Below, the density of states near the Fermi level and work function of 13 films that contain titanium are shown. These values were obtained from optB88-vdW calculations in CP2K. The crystal structures were relaxed beforehand with PBEsol. This is a different method.

```
crystal,crystal structure,film,DOS within 0.2 eV of the Fermi level (states/eV per atom),work function (eV)
TiIrSi2(010),Pmc2_1,9.3 Å,0.69,4.98
TiVSi4(010),Amm2,6.9 Å,0.53,4.80
TiGe2(010),Fddd,10.7 Å,0.52,4.76
ZrTiSi4(010),Amm2,7.2 Å,0.66,4.62
Ti4CuAg(110),P4/mmm,6.2 Å,1.76,4.08
HfTiNb2C4(010),C2/m,6.3 Å,0.49,4.08
TiTa2C3(100),C2/m,19.8 Å,0.33,4.01
Ti2CN(100),Pmmn,4.5 Å,0.45,3.98
TiMoN(100),Imma,4.1 Å,0.96,3.63
Ti5NbN6(100),C2/m,13.5 Å,0.40,3.57
Ti3CN2(010),Immm,6.3 Å,0.31,3.46
TiNb2CN2(010),Imm2,6.5 Å,0.40,3.38
HfTi2CN2(010),Imm2,6.5 Å,0.32,3.28
```

Crystals with a higher density of states near the Fermi level mostly have a larger work function as well. This is a tendency, not a strict rule. TiMoN(100) is an exception. Its density of states near the Fermi level is higher than that of TiGe2(010) (0.96 states/eV per atom against 0.52 states/eV per atom). Yet its work function, 3.63 eV, is smaller than that of TiGe2(010), 4.76 eV.